## Worked example: volume per atom, net spin moment per atom and formation energy of crystals that contain phosphorus

For 15 crystals that contain phosphorus, the volume per atom, net spin moment per atom and formation energy are given in the following table. The values were obtained from calculations with PBE+U in VASP. Unlike the other values, the mean atomic mass is not a calculated result. It is taken from the formula.

| crystal | structure | volume per atom (Å³) | mean atomic mass (u) | net moment per atom (μB) | formation energy (eV/atom) |
|---|---|---|---|---|---|
| GdCo8P5 | Pmmn | 12.1 | 56 | 0.550 | -0.72 |
| Cs2CoP2O7 | P-42_1m | 17.9 | 42 | 0.000 | -2.49 |
| V2MnP4O14 | P-1 | 12.3 | 24 | 0.429 | -2.66 |
| Mn2FeP2O8 | P2_1/c | 12.6 | 27 | 0.000 | -2.47 |
| CsMn2P6O18 | P-1 | 15.4 | 27 | 0.333 | -2.60 |
| Sr2MnP2O9 | P2_1/m | 13.2 | 31 | 0.214 | -2.91 |
| K2CoP2O7 | P-42_1m | 15.4 | 26 | 0.000 | -2.53 |
| SrV2P2O10 | Fdd2 | 11.9 | 27 | 0.133 | -2.82 |
| GdPt4P6 | C2/c | 17.4 | 102 | 0.667 | -0.83 |
| EuRu2BP | Cmcm | 15.9 | 79 | 1.361 | -0.44 |
| EuIrRuP2 | P3_221 | 18.4 | 101 | 1.402 | -0.88 |
| Sr11Eu3Sn3P12 | R3 | 28.0 | 74 | 0.724 | -0.98 |
| SrV2P4O14 | P-1 | 13.0 | 26 | 0.190 | -2.86 |
| Sr2MnP2O8 | C2/m | 15.2 | 32 | 0.000 | -3.06 |
| Eu5Sn2P6 | Pbam | 26.5 | 91 | 2.690 | -0.88 |

The formation energy ranges from -3.06 eV/atom for Sr2MnP2O8 to -0.44 eV/atom for EuRu2BP. When the crystals are compared in pairs, the one with the higher mean atomic mass usually also has the higher formation energy. An exception to this tendency is formed by Sr2MnP2O8 and K2CoP2O7. The mean atomic mass of Sr2MnP2O8 is higher (32 u against 26 u), yet its formation energy (-3.06 eV/atom) is lower than that of K2CoP2O7 (-2.53 eV/atom). The table can be split into the 9 crystals that contain oxygen and the rest. The mean formation energy is -2.71 eV/atom for the first group and -0.79 eV/atom for the second. Whether all of these crystals can be made is not shown by calculations of this kind, and some of them exist only on paper.